## Computed longitudinal speed of sound, shear modulus and density of crystals of space group C2/m

We calculated longitudinal speed of sound, shear modulus and density for 16 crystals of space group C2/m. The runs used MACE-MPA-0 in MACE. Results are in the table.

```
crystal     longitudinal speed of sound (km/s)  shear modulus (GPa)  density (g/cm³)
BaSr2Ca15                                 3.69                    7              1.9
Y2C3N6                                    6.98                   42              3.5
Ti2NbAl9                                  8.28                   95              3.8
K2TlBi3S6                                 3.42                   20              5.5
In4TeSeO4                                 4.14                   26              6.2
GeSn3O8                                   6.84                   93              6.5
MnPbTe2                                   3.11                   19              7.2
MoSiGe                                    7.17                  148              7.5
ZrTaCo4Si4                                6.72                  113              7.9
Hf3NbO8                                   6.23                   84              8.3
LaTaPb2O6                                 4.20                   36              8.7
Ni2Cu3                                    5.13                   62              8.9
ZrHf2TiN4                                 6.61                  134             10.1
Hf2Ta3O10                                 6.00                   82             11.1
W6C5                                      4.48                   97             15.6
NbW6                                      5.52                  138             17.4
```

The shear modulus of MoSiGe is the highest in the set (148 GPa). The shear modulus of BaSr2Ca15 is the lowest (7 GPa). In most cases, a higher longitudinal speed of sound goes with a higher shear modulus. Y2C3N6 and W6C5 do not fit. With 6.98 km/s against 4.48 km/s, Y2C3N6 has the higher longitudinal speed of sound. Its shear modulus, 42 GPa, is nonetheless lower than that of W6C5, 97 GPa. Compare also GeSn3O8 with NbW6. The longitudinal speed of sound is higher for GeSn3O8 (6.84 km/s) than for NbW6 (5.52 km/s). The shear modulus does not follow. It is lower for GeSn3O8 (93 GPa) than for NbW6 (138 GPa).